For 11 point defects in crystals that contain aluminium, outward shift of the neighbours and maximum shift of a host atom were calculated with MACE-MPA-0 in MACE. The table sums up what came out.

```
crystal,crystal structure,defect,mean outward shift of neighbours (Å),max. shift of a host atom (Å)
AlSb,wurtzite,"Sb vacancy, −0.75% biaxial strain in the (0001) plane, cell of 35 atoms",-0.62,0.651
GaAlAs2,P3m1,"Al vacancy (site 2 of 3), cell of 47 atoms",-0.19,0.211
Al4W,Cm,"Al vacancy (site 1 of 7), cell of 29 atoms",-0.05,0.290
AlNi,R-3m,"Ni-on-Al antisite, cell of 32 atoms",-0.04,0.103
TiNbAl2Ru4,P4/mmm,"Ti-on-Al antisite (site 2 of 2), cell of 32 atoms",-0.02,0.033
Al3Co2Ni,P-3m1,"Co-on-Al antisite (next to 6 Co and 2 Ni), cell of 36 atoms",0.00,0.028
Al3Ga2InN6,Cm,"Ga-on-Al antisite (site 1 of 3), cell of 36 atoms",0.05,0.059
Al2SbAs,P3m1,"As-on-Al antisite (site 6 of 6), cell of 48 atoms",0.07,0.104
NbAlO4,Pbcn,"Nb-on-Al antisite, cell of 48 atoms",0.08,0.169
AlBN2,P3m1,"N vacancy (next to 1 Al and 3 B), −1% biaxial strain in the (0001) plane, cell of 35 atoms",0.15,0.406
Al2B3N5,R3m,"B vacancy (site 3 of 3), cell of 39 atoms",0.18,0.193
```

We could not find any clear link between maximum shift of a host atom and outward shift of the neighbours in these results.